## Table of band gap and lattice parameter a for crystals of space group Pmm2 that contain sulfur

We ran PBEsol calculations in the unnamed plane-wave code for 9 crystals of space group Pmm2 that contain sulfur and report their band gap and lattice parameter a in the following table. With PBEsol, calculated band gaps usually come out smaller than measured values.

```
crystal,band gap (eV),a (Å)
Zr2ZnPbS6,1.286,4.138
Zn4Te3S,0.901,4.172
Ta2NbPS10,0.000,4.525
Hg4SeS3,0.000,4.198
LaNbPb2S2O4,1.334,4.160
Cd4SeS3,0.797,4.163
Hg4Te3S,0.000,4.495
Zn4SeS3,1.736,3.836
Zn2Hg2Te3S,0.000,4.290
```

In most cases, the crystal with the larger lattice parameter a has the smaller band gap. Compare Zn4Te3S and Cd4SeS3: Zn4Te3S has a larger lattice parameter a, 4.172 Å against 4.163 Å, and still its band gap of 0.901 eV is larger than the 0.797 eV of Cd4SeS3. Compare Zn4Te3S (lattice parameter a 4.172 Å, band gap 0.901 eV) with Hg4SeS3 (lattice parameter a 4.198 Å, band gap 0.000 eV): close in the first, clearly apart in the second.